Each row gives the maximum gap near the Fermi level and maximum atomic spin moment of one of 7 point defects in crystals that contain chromium, as calculated with r2SCAN in VASP 6.6.1.

```
crystal    crystal structure                             defect  max. gap near the Fermi level (eV)  max. spin moment of an atom (μB)
Mn2CrO4                 C2/c          N-doped, cell of 28 atoms                               0.648                             4.372
MgCr4CoO8              F-43m                            6.25% N                               0.721                             2.909
Cr2CdS4               spinel                            6.25% P                               0.758                             3.066
Cr2CoO4               spinel         Sb-doped, cell of 28 atoms                               0.914                             2.951
Li2CrO4                 Cmcm                            12.5% V                               2.464                             0.245
Na2CrO4                 Cmcm  Li interstitial, cell of 29 atoms                               2.624                             0.768
K3NaCr2O8              P-3m1         Sr-doped, cell of 28 atoms                               2.690                             0.672
```

Of all entries, N-doped Mn2CrO4 has the largest maximum atomic spin moment, at 4.372 μB, and Li2CrO4 with 12.5% V the smallest, at 0.245 μB. On the whole, as maximum atomic spin moment rises, maximum gap near the Fermi level falls, with some departures. The tendency fails for Cr2CdS4 with 6.25% P and MgCr4CoO8 with 6.25% N. Although Cr2CdS4 with 6.25% P has the larger maximum atomic spin moment (3.066 μB against 2.909 μB), its maximum gap near the Fermi level is larger (0.758 eV against 0.721 eV).